Crystals of three elements and their elastic constant C44, Young's modulus, longitudinal speed of sound and minimum direct gap

In this section I turn to 7 crystals of three elements. Their elastic constant C44, Young's modulus, longitudinal speed of sound and minimum direct gap, as listed below, come from calculations with PBEsol that I carried out in VASP.

| crystal | C44 (GPa) | Young's modulus (GPa) | longitudinal speed of sound (km/s) | minimum direct gap (eV) |
|---|---|---|---|---|
| Ca2OsH6 (Fm-3m) | 40.2 | 107 | 4.93 | 2.6 |
| HfPbO3 (cubic perovskite) | 73.0 | 238 | 5.42 | 2.4 |
| NaAlGe (half-Heusler) | 28.9 | 82 | 5.37 | 0.2 |
| TaRuSb (half-Heusler) | 76.7 | 201 | 5.03 | 1.8 |
| SnPbTe2 (R-3m) | 48.2 | 73 | 3.37 | 0.2 |
| BeHgS2 (R3m) | 29.9 | 76 | 4.29 | 0.8 |
| Zn2HgTe3 (P6_3mc) | 16.1 | 50 | 3.31 | 0.3 |

There is a tendency, though not a strict one, for the longitudinal speed of sound to increase with the Young's modulus. Consider Ca2OsH6 and NaAlGe. The Young's modulus is 107 GPa for Ca2OsH6 and 82 GPa for NaAlGe, so Ca2OsH6 has the higher Young's modulus. Its longitudinal speed of sound, however, is lower: 4.93 km/s, as against 5.37 km/s. The highest longitudinal speed of sound in the table belongs to HfPbO3 and the lowest to Zn2HgTe3.